# Computed outward shift of the neighbours, defect formation energy and gap between filled and empty levels of point defects in crystals that contain oxygen

Calculations with PBE in VASP 6.6.1 provided the outward shift of the neighbours, defect formation energy and gap between filled and empty levels of the 11 point defects in crystals that contain oxygen collected in the following table.

```
crystal     crystal structure                                               defect  mean outward shift of neighbours (Å)  defect formation energy (eV)  gap between filled and empty levels (eV)
Al3GaO6                    R3    Ga-on-Al antisite (site 1 of 3), cell of 40 atoms                                   0.1                         3.111                                     4.355
Al4SiO8                  C2/m           O vacancy (next to 4 Al), cell of 25 atoms                                   0.0                         6.592                                     3.392
Ti2SnPb3O9               Cmm2    Sn-on-Pb antisite (site 2 of 2), cell of 30 atoms                                   0.0                         0.085                                     1.766
ZnBeO2                   P3m1  O vacancy (next to 3 Be and 1 Zn), cell of 35 atoms                                   0.1                         5.023                                     1.516
Mg2Zr3O8               P6_3mc  O vacancy (next to 1 Mg and 3 Zr), cell of 25 atoms                                   0.0                         6.810                                     1.504
Mg3Zn4O7                  R3m    Mg-on-Zn antisite (site 4 of 4), cell of 42 atoms                                   0.0                        -2.437                                     1.348
NaLiTaNbO6                 C2            O vacancy (site 2 of 3), cell of 29 atoms                                   0.0                         5.707                                     0.984
LaTaO4                 P2_1/c            O vacancy (site 4 of 4), cell of 23 atoms                                   0.0                         6.338                                     0.584
Al3InO6                    R3           Al vacancy (site 1 of 3), cell of 39 atoms                                   0.2                        11.196                                     0.000
LuVO4                  I4_1/a                          V vacancy, cell of 23 atoms                                   0.2                        15.402                                     0.000
Mg3Zn2CdO6               P3m1           Mg vacancy (site 2 of 3), cell of 35 atoms                                   0.3                         8.344                                     0.000
```

Crystals with a larger gap between filled and empty levels generally have a lower defect formation energy, although the relation is not strict. One deviation concerns the O vacancy in Al4SiO8 and the Mg-on-Zn antisite in Mg3Zn4O7. The gap between filled and empty levels is larger for the O vacancy in Al4SiO8, at 3.392 eV against 1.348 eV, but the defect formation energy of the O vacancy in Al4SiO8, 6.592 eV, is higher than that of the Mg-on-Zn antisite in Mg3Zn4O7, -2.437 eV.